We calculated lattice parameter c and lattice parameter b for 6 crystals of space group Pnma that contain iodine with r2SCAN+D3(BJ), using GPAW, and put the results in the table below.

| crystal | c (Å) | b (Å) |
|---|---|---|
| SbSI | 10.24 | 4.0848 |
| BiSI | 10.38 | 4.1753 |
| BaI2 | 10.74 | 5.3106 |
| BiSeI | 10.69 | 4.2299 |
| AsSI | 10.04 | 3.8612 |
| SbSeI | 10.51 | 4.1400 |

The range of lattice parameter c runs from 10.04 Å for AsSI up to 10.74 Å for BaI2. Roughly speaking, crystals with a larger lattice parameter c tend to have a larger lattice parameter b too. One exception is SbSeI against BiSI: SbSeI has the larger lattice parameter c (10.51 Å versus 10.38 Å), but its lattice parameter b is smaller, 4.1400 Å versus 4.1753 Å.